**Calculated density of states near the Fermi level, work function and maximum atomic spin moment of films that contain cobalt**

Data: density of states near the Fermi level, work function and maximum atomic spin moment of 11 films that contain cobalt, each value calculated in SIESTA with WC. Before these calculations, the structures were relaxed with PBE.

```
crystal          crystal structure                    film  DOS within 0.2 eV of the Fermi level (states/eV per atom)  work function (eV)  max. spin moment of an atom (μB)
CoNi3Pd2(010)                 Amm2                   3.7 Å                                                      1.570                4.74                              2.08
FeCo2Pt3(010)                 C2/m                   3.8 Å                                                      1.234                4.87                              3.29
Fe3Co2B5(010)                    –  7 Å, Co at the surface                                                      0.842                5.10                              1.34
Al2CoCuRu2(100)               Cmmm                   8.2 Å                                                      1.108                4.57                              1.43
Co2PdPt(110)                  Pmmm                   8.7 Å                                                      1.283                5.13                              1.99
MnCoP(010)                    Pnma                   6.9 Å                                                      0.672                4.30                              3.44
ZnCo(10-10)              NiAs type                   9.0 Å                                                      0.933                4.36                              1.53
FeCoB2(100)                 Pmn2_1                   7.5 Å                                                      0.624                4.94                              2.21
FeCo(110)                CsCl type                   8.0 Å                                                      0.683                4.74                              2.93
CoAg(11-20)                   R-3m                   8.1 Å                                                      1.184                3.95                              1.90
ScTaCo2(110)                P4/mmm                  13.1 Å                                                      0.878                3.45                              0.69
```

No clear connection between the maximum atomic spin moment and the work function can be seen here.